## Crystals of two elements and their minimum direct gaps

Listed here are 6 crystals of two elements with their minimum direct gaps, calculated with TASK in VASP. Structural relaxation had been done with r2SCAN before these calculations. The mean atomic mass follows directly from the formula and was not calculated.

| crystal | minimum direct gap (eV) | mean atomic mass (u) |
|---|---|---|
| SiGe (P-6m2) | 1.261 | 50.4 |
| CdO2 (Pa-3) | 2.849 | 48.1 |
| Y2O3 (P-3m1) | 6.312 | 45.2 |
| ZrO2 (P2_1/c) | 4.928 | 41.1 |
| TiO2 (Pbca) | 3.158 | 26.6 |
| MgO (rock salt) | 7.290 | 20.2 |

MgO has the largest minimum direct gap, at 7.290 eV, and SiGe the smallest, at 1.261 eV. The mean atomic mass tends to be lower in crystals whose minimum direct gap is larger. For Y2O3 and TiO2 the order is not as expected. Y2O3 has a larger minimum direct gap (6.312 eV against 3.158 eV) and a higher mean atomic mass (45.2 u against 26.6 u).